Overview of distance to the site's neighbours, maximum gap near the Fermi level and change in volume per atom in point defects in crystals that contain bismuth

All 10 point defects in crystals that contain bismuth in the table were calculated in the unnamed plane-wave code with PBE+D3(BJ), and the distance to the site's neighbours, maximum gap near the Fermi level and change in volume per atom given are the resulting values.

```
crystal	crystal structure	defect	mean distance to neighbours (Å)	max. gap near the Fermi level (eV)	change in volume (%)
BiSb3Te5Se	R3m	N-doped, cell of 40 atoms	2.167	0.292	-1.94
Bi2SO5	Aem2	Sn-doped, cell of 32 atoms	2.564	1.427	0.18
Bi2Se3	R-3m	8.33% P	2.740	0.251	-2.35
Bi2Sb2Te5S	Pm	As-doped, cell of 40 atoms	2.830	0.284	-0.85
BiSbSe3	R3m	25% Cd, −0.5% biaxial strain in the (0001) plane	2.874	0.357	-1.72
BiSb3Te4S2	R3m	Se-doped, cell of 30 atoms	2.902	0.398	0.68
BiSbTe2Se	Cm	Mg-doped, cell of 30 atoms	2.941	0.249	-2.15
BiI	C2/m	12.5% Te	2.971	0.320	-2.37
Bi2Te3	R-3m	Cl-doped, cell of 35 atoms	2.997	0.309	0.00
BiSbTeSe2	R3m	Br-doped, cell of 35 atoms	3.038	0.365	0.73
```

There is a general tendency here: where the change in volume per atom is larger, the maximum gap near the Fermi level is usually larger as well. This does not hold for As-doped Bi2Sb2Te5S and BiI with 12.5% Te. The change in volume per atom of As-doped Bi2Sb2Te5S is larger (−0.85 % against −2.37 %), but its maximum gap near the Fermi level of 0.284 eV is smaller than the 0.320 eV of BiI with 12.5% Te. The mean change in volume per atom is 0.00 % for the 3 crystals that contain sulfur and −1.40 % for all the others. Of all the entries, Br-doped BiSbTeSe2 comes out with the largest change in volume per atom (0.73 %) and BiI with 12.5% Te with the smallest change in volume per atom (−2.37 %).